Data set of density and volume per atom for crystals that contain chromium

Here you will find calculated values of the density and volume per atom for 10 crystals that contain chromium. The calculations were done with CHGNet 0.3.0 in the chgnet package. The mean atomic mass needs no calculation. It is given by the formula of each crystal.

| crystal | mean atomic mass (u) | density (g/cm³) | volume per atom (Å³) |
|---|---|---|---|
| CrNiAs (P-62m) | 62 | 7.6 | 13.5 |
| Ta2V2CrN5 (P3m1) | 59 | 10.2 | 9.6 |
| Nb3CrN4 (Imm2) | 48 | 7.6 | 10.5 |
| Cr6Cu2CN (Fm-3m) | 47 | 7.0 | 11.0 |
| CrMoN2 (P6_3/mmc) | 44 | 8.0 | 9.1 |
| Cr3O (P-31c) | 43 | 7.1 | 10.0 |
| SrCrO2 (P4/mmm) | 43 | 5.0 | 14.3 |
| Cr2S3 (R-3) | 40 | 3.8 | 17.5 |
| LiCrS2 (P-3m1) | 31 | 3.2 | 16.0 |
| TiCrO4 (Pmn2_1) | 27 | 4.0 | 11.4 |

As a general tendency, the density is lower where the volume per atom is larger. CrNiAs and Cr6Cu2CN go against this tendency. The volume per atom of CrNiAs (13.5 Å³) is larger than that of Cr6Cu2CN (11.0 Å³), yet its density (7.6 g/cm³) is higher than the density of Cr6Cu2CN (7.0 g/cm³). In CrNiAs the atoms average 62 u, while in Cr6Cu2CN they average 47 u. This difference in mass is why CrNiAs is the denser of the two, despite its larger volume per atom. Cr2S3 has the largest volume per atom in this set, 17.5 Å³, while CrMoN2 has the smallest, 9.1 Å³.